Here we present density of states near the Fermi level and lattice parameter a for 8 crystals of space group R-3m that contain nitrogen, all calculated with SCAN+rVV10 in VASP 6.6.1.

```
crystal    DOS within 0.2 eV of the Fermi level (states/eV per atom)  a (Å)
Zr2V2C3N                                                       0.510   3.14
HfTiN2                                                         0.382   3.10
Zr2Mo2C3N                                                      0.353   3.19
ZrHfN2                                                         0.301   3.20
LaHfN2                                                         0.256   3.32
Zr2Ti2C3N                                                      0.218   3.18
YHfN2                                                          0.211   3.28
Zr2Hf2C3N                                                      0.137   3.27
```

As a general tendency, the density of states near the Fermi level is lower in crystals whose lattice parameter a is larger. An exception appears for ZrHfN2 and Zr2Ti2C3N, where ZrHfN2 has the larger lattice parameter a (3.20 Å against 3.18 Å) but a higher density of states near the Fermi level (0.301 states/eV per atom against 0.218 states/eV per atom). On average, the lattice parameter a is 3.23 Å for the 5 crystals that contain hafnium and 3.17 Å for the others.